The table lists the volume per atom and density of 18 crystals of two elements, calculated with PBE in VASP 6.6.1.

| crystal | volume per atom (Å³) | density (g/cm³) |
|---|---|---|
| OsH (wurtzite) | 8.9 | 17.8 |
| Hf4Ta (Im-3m) | 25.9 | 11.5 |
| ZnTl4 (I4/mmm) | 33.0 | 8.9 |
| Cr5Ru (F-43m) | 12.2 | 8.2 |
| In2C (CdI2 type) | 18.4 | 7.3 |
| Cd4Se (P4/nbm) | 24.6 | 7.1 |
| Co3F (Cu3Au type) | 11.7 | 7.0 |
| AgO2 (fluorite) | 11.4 | 6.8 |
| Ag3Sb2 (P-6m2) | 28.2 | 6.7 |
| InAs3 (P4/mmm) | 21.3 | 6.6 |
| Sn2F (Pnnm) | 24.0 | 5.9 |
| PtH5 (P6/mmm) | 9.5 | 5.9 |
| BSe (NiAs type) | 13.4 | 5.5 |
| Ti3H (Cu3Au type) | 14.3 | 4.2 |
| AgSi2 (Cmmm) | 24.8 | 3.7 |
| LiBr (NiAs type) | 20.8 | 3.5 |
| Al4Cd (F-43m) | 22.5 | 3.3 |
| ZnS7 (P4mm) | 24.6 | 2.4 |

OsH tops the table in density with 17.8 g/cm³. ZnS7 sits at the bottom with 2.4 g/cm³. The table shows no clear relation between the volume per atom and the density. Mean atomic mass divided by volume per atom gives the density. A factor of 1.6605 turns u per Å³ into g/cm³.